## Crystals that contain sulfur and their calculated effective hole mass and band gap

This table gives the effective hole mass and band gap of 12 crystals that contain sulfur as calculated with PW91 in VASP 6.6.1. The structures used here had been relaxed beforehand with a different method, PBEsol. The mean atomic mass in the table is not a calculated result but follows directly from the formula.

```
crystal     structure  mean atomic mass (u)  hole mass (mₑ)  band gap (eV)
Zn2AlCuS4       I-42m                    44           0.592            1.8
ScZn2CuS4       I-42m                    46           1.104            1.6
LiGaS2          P-3m1                    35           0.537            1.4
Zn6Cd2SeS7       P3m1                    58           0.539            1.4
SrHf2PbS6        Amm2                    84           0.413            1.0
GaAuS2           R-3m                    83           0.548            0.6
Pb8Te4SeS3       R-3m                   146           0.109            0.5
Au8SO3          P-42m                   138           0.269            0.5
In2Au2S3O3         C2                    77           0.806            0.4
Pb8Te4Se3S       R-3m                   152           0.101            0.4
Cd10Te8SeS         Pm                   113           0.150            0.4
Cd5Te4S           R3m                   110           0.150            0.4
```

The largest effective hole mass in this set belongs to ScZn2CuS4 (1.104 mₑ) and the smallest to Pb8Te4Se3S (0.101 mₑ). In most pairs of crystals, the one with the larger effective hole mass has the lower mean atomic mass. The tendency does not hold for In2Au2S3O3 compared with LiGaS2. With 0.806 mₑ its effective hole mass is larger than the 0.537 mₑ of LiGaS2, while its mean atomic mass of 77 u is higher than 35 u.

Band gaps calculated with PW91 are usually smaller than measured ones. It should be kept in mind that some of these crystals exist only on paper, and calculations like these do not show whether they can be made.